Lattice parameter a and bulk modulus across crystals with the rock-salt structure

I calculated the lattice parameter a and bulk modulus for 6 crystals with the rock-salt structure with BLYP, using SIESTA 5.4.2, and put the results in the table below.

| crystal | a (Å) | bulk modulus (GPa) |
|---|---|---|
| AlN | 4.125 | 223.72 |
| TiN | 4.307 | 260.89 |
| NbN | 4.489 | 275.69 |
| TaC | 4.525 | 300.37 |
| ScN | 4.562 | 183.66 |
| ZrN | 4.656 | 231.93 |

ZrN has the largest lattice parameter a in the table (4.656 Å), and AlN has the smallest lattice parameter a (4.125 Å). In this set, knowing the lattice parameter a doesn't tell you much about the bulk modulus.